### Computed data for films that contain antimony: electron affinity, band gap and ionisation energy

For 11 films that contain antimony, the table gives the electron affinity, band gap and ionisation energy as calculated with LAK in VASP. Before the calculations, each structure was relaxed with r2SCAN.

| crystal | crystal structure | film | electron affinity (eV) | band gap (eV) | ionisation energy (eV) |
|---|---|---|---|---|---|
| KSbS2(001) | C2/c | 8.8 Å | 3.08 | 1.699 | 4.8 |
| Al5SbAs2P2(010) | Imm2 | 4.0 Å | 3.37 | 1.730 | 5.1 |
| In3SbAsP(100) | Imm2 | 4.4 Å | 3.57 | 1.332 | 4.9 |
| GaSb(10-10) | wurtzite | 3.7 Å | 3.57 | 1.487 | 5.1 |
| AlInSbP(11-20) | P3m1 | 8.5 Å | 3.59 | 1.768 | 5.4 |
| Ge2BiSbTe5(010) | Cm | 12.1 Å | 3.86 | 0.689 | 4.5 |
| Na3SbS4(001) | I-43m | 17.8 Å | 3.86 | 2.753 | 6.6 |
| Al2GaSb3(010) | Imm2 | 19.6 Å | 3.87 | 1.004 | 4.9 |
| TiCoSb(110) | half-Heusler | 12.5 Å | 4.02 | 0.389 | 4.4 |
| PbSbS2Br(100) | C2/m | 20.5 Å | 4.15 | 1.084 | 5.2 |
| InSb(110) | zinc blende | 6.9 Å | 4.27 | 0.473 | 4.7 |

- Of all entries, Na3SbS4(001) has the largest band gap and TiCoSb(110) the smallest band gap, with 2.753 eV and 0.389 eV.
- The crystals with a higher ionisation energy mostly also have a larger band gap.
- Against this tendency, PbSbS2Br(100) has a higher ionisation energy than KSbS2(001) (5.2 eV and 4.8 eV) and still a smaller band gap (1.084 eV and 1.699 eV).
- The mean band gap is 1.845 eV for the 3 crystals that contain sulfur and 1.109 eV for the others.